**Crystals of space group P3m1: band gaps**

The table lists band gaps for 17 crystals of space group P3m1, calculated with r2SCAN in GPAW. Geometry relaxation was done separately, with PBEsol. Unlike the other values, the mean atomic mass is not computed. It is derived from the formula.

\begin{tabular}{lrr}
\hline
crystal & band gap (eV) & mean atomic mass (u) \\
\hline
Ga3In3As2N4 & 0.0 & 63.3 \\
Al2GaInSb4 & 0.3 & 90.7 \\
Ga3SbAsP & 0.0 & 72.8 \\
AlGaBAs3 & 0.5 & 55.4 \\
Al2InSb3 & 1.2 & 89.0 \\
CuInS2 & 0.0 & 60.6 \\
AlGa5P6 & 1.8 & 46.8 \\
YGa4BN6 & 2.0 & 38.6 \\
ScGaN2 & 2.7 & 35.7 \\
CaMgZnO3 & 2.3 & 29.6 \\
BeCd3SeS3 & 1.5 & 65.2 \\
Ga4In2Sb4AsP & 0.3 & 91.8 \\
TaSi2Ge2C & 0.0 & 65.7 \\
NbWCN & 0.0 & 75.7 \\
Al2InP3 & 1.6 & 43.6 \\
AlBBiAs & 0.0 & 80.4 \\
ScAlN2 & 3.7 & 25.0 \\
\hline
\end{tabular}

The 5 crystals that contain arsenic have a mean band gap of 0.2 eV, the others one of 1.4 eV. Band gap and mean atomic mass tend to move in opposite directions: where band gap is larger, mean atomic mass is mostly lower. One exception: Al2InSb3, with band gap 1.2 eV, has a mean atomic mass of 89.0 u, while CuInS2, with band gap 0.0 eV, has 60.6 u. So Al2InSb3 has the larger band gap but its mean atomic mass is higher.